Calculated maximum atomic spin moment and gap between filled and empty levels of point defects in crystals that contain nitrogen

In this example we computed the maximum atomic spin moment and gap between filled and empty levels of 8 point defects in crystals that contain nitrogen. Every calculation used HISS and was run in the unnamed plane-wave code. The structures used here came from an earlier relaxation with HSE06.

```
crystal  crystal structure                                     defect  max. spin moment of an atom (μB)  gap between filled and empty levels (eV)
MgSiN2              Pna2_1                                   6.25% Se                               0.1                                      2.15
ZnN6                    C2  N vacancy (site 8 of 8), cell of 41 atoms                               0.2                                      3.29
ZrZnN2                P3m1                 Si-doped, cell of 36 atoms                               0.3                                      1.36
PdN2O6                   –         N vacancy, sheet, cell of 35 atoms                               0.4                                      4.00
Si3N4                 P31c                 Ag-doped, cell of 56 atoms                               0.4                                      1.83
TaNO                  C2/m                 Ge-doped, cell of 36 atoms                               0.7                                      2.55
GaN            zinc blende                 Ni-doped, cell of 32 atoms                               1.9                                      2.95
Si2N2O              Cmc2_1                 Mn-doped, cell of 40 atoms                               2.7                                      2.99
```

The maximum atomic spin moment was largest for Mn-doped Si2N2O at 2.7 μB and smallest for MgSiN2 with 6.25% Se at 0.1 μB. Sorting the crystals by maximum atomic spin moment did not put the gap between filled and empty levels in any clear order.